# Calculated band gap, volume per atom and density for crystals of space group I-42m that contain sulfur

I ran 16 crystals of space group I-42m that contain sulfur through VASP at the r2SCAN level. The table gives their band gap, volume per atom and density. The mean atomic mass column comes straight from the formula, not from the calculations.

<table>
<tr><th>crystal</th><th>mean atomic mass (u)</th><th>band gap (eV)</th><th>volume per atom (Å³)</th><th>density (g/cm³)</th></tr>
<tr><td>ZnAg2SnS4</td><td>66.0</td><td>0.67</td><td>22.876</td><td>4.791</td></tr>
<tr><td>Cu2HgSbS4</td><td>72.2</td><td>0.00</td><td>22.002</td><td>5.450</td></tr>
<tr><td>ZnAg2GeS4</td><td>60.2</td><td>1.00</td><td>21.415</td><td>4.672</td></tr>
<tr><td>HfSn3S8</td><td>65.9</td><td>0.00</td><td>21.779</td><td>5.026</td></tr>
<tr><td>GaInAu2S4</td><td>88.3</td><td>0.00</td><td>22.593</td><td>6.493</td></tr>
<tr><td>ZnAg2SiS4</td><td>54.7</td><td>1.66</td><td>20.725</td><td>4.381</td></tr>
<tr><td>BaAg2GeS4</td><td>69.2</td><td>1.02</td><td>23.654</td><td>4.861</td></tr>
<tr><td>Hg4TeS3</td><td>128.3</td><td>0.00</td><td>28.298</td><td>7.527</td></tr>
<tr><td>Mg2ScCuS4</td><td>35.7</td><td>2.20</td><td>21.791</td><td>2.718</td></tr>
<tr><td>Al4CSN2</td><td>22.5</td><td>1.28</td><td>12.579</td><td>2.970</td></tr>
<tr><td>NaCu2SbS4</td><td>50.0</td><td>0.57</td><td>21.646</td><td>3.836</td></tr>
<tr><td>Ga2HgS4</td><td>66.9</td><td>1.84</td><td>22.650</td><td>4.904</td></tr>
<tr><td>CdAg2SnS4</td><td>71.9</td><td>0.63</td><td>24.564</td><td>4.860</td></tr>
<tr><td>ZnAg2PbS4</td><td>77.1</td><td>0.00</td><td>23.632</td><td>5.415</td></tr>
<tr><td>GaCd2CuS4</td><td>60.8</td><td>0.98</td><td>21.860</td><td>4.618</td></tr>
<tr><td>TiCu2HgS4</td><td>63.0</td><td>0.47</td><td>20.196</td><td>5.178</td></tr>
</table>

There is a rough inverse trend. A higher density mostly comes with a smaller band gap. Ga2HgS4 and NaCu2SbS4 go against this. Ga2HgS4 has the higher density of the two (4.904 g/cm³ against 3.836 g/cm³), but its band gap is larger: 1.84 eV against 0.57 eV. For CdAg2SnS4 the density is 4.860 g/cm³, for Ga2HgS4 it is 4.904 g/cm³, so nearly the same. The band gap is 0.63 eV for CdAg2SnS4 but 1.84 eV for Ga2HgS4.